This table lists the minimum direct gap, ionisation energy and surface energy of 16 films with (110) faces. All values were calculated with PBEsol in SIESTA 5.4.2.

| crystal | crystal structure | film | minimum direct gap (eV) | ionisation energy (eV) | surface energy (J/m²) |
|---|---|---|---|---|---|
| Na2ClF(110) | P4/mmm | 5.3 Å | 5.49 | 6.83 | 0.1 |
| Cs2PtBr6(110) | Fm-3m | 3.8 Å | 1.74 | 5.93 | 0.2 |
| GaCuSe2(110) | I-42d | 3.9 Å | 1.94 | 5.64 | 0.4 |
| Cs2SnI4Br2(110) | Imm2 | 19.8 Å | 0.37 | 5.44 | 0.1 |
| CuCl(110) | zinc blende | 13.1 Å | 1.34 | 5.28 | 0.0 |
| KCl(110) | CsCl type | 13.2 Å | 4.72 | 5.22 | 0.3 |
| RbBr(110) | rock salt | 19.4 Å | 3.94 | 5.12 | 0.3 |
| InP(110) | zinc blende | 16.6 Å | 1.13 | 5.06 | 0.7 |
| ZnGeAs2(110) | I-42d | 8.1 Å | 0.87 | 4.96 | 0.7 |
| GaAs(110) | zinc blende | 6.0 Å | 0.89 | 4.94 | 0.8 |
| InAs(110) | zinc blende | 17.2 Å | 0.51 | 4.80 | 0.6 |
| Ga3Sb2As(110) | Cmc2_1 | 12.4 Å | 1.01 | 4.65 | 0.5 |
| GaInTl2Se4(110) | P2/m | 13.6 Å | 1.21 | 4.63 | 0.2 |
| MgZnO2(110) | P4/mmm | 8.4 Å | 2.76 | 4.45 | 1.1 |
| GaAlN2(110) | P4/mmm | 8.3 Å | 1.69 | 4.43 | 1.3 |
| Sc2GaN3(110) | I4/mmm | 6.6 Å | 1.24 | 3.74 | 1.2 |

GaAlN2(110) has the highest surface energy in the table, at 1.3 J/m². The lowest surface energy belongs to CuCl(110), at 0.0 J/m². The ionisation energy and the surface energy mostly move in opposite directions: a higher ionisation energy usually comes with a lower surface energy. Compare InP(110) with GaInTl2Se4(110). Although InP(110) has the higher ionisation energy (5.06 eV, against 4.63 eV), its surface energy of 0.7 J/m² is higher than the 0.2 J/m² of GaInTl2Se4(110). If you separate the 3 crystals that contain chlorine from the others, their mean surface energy is 0.1 J/m², against 0.6 J/m² for the remainder.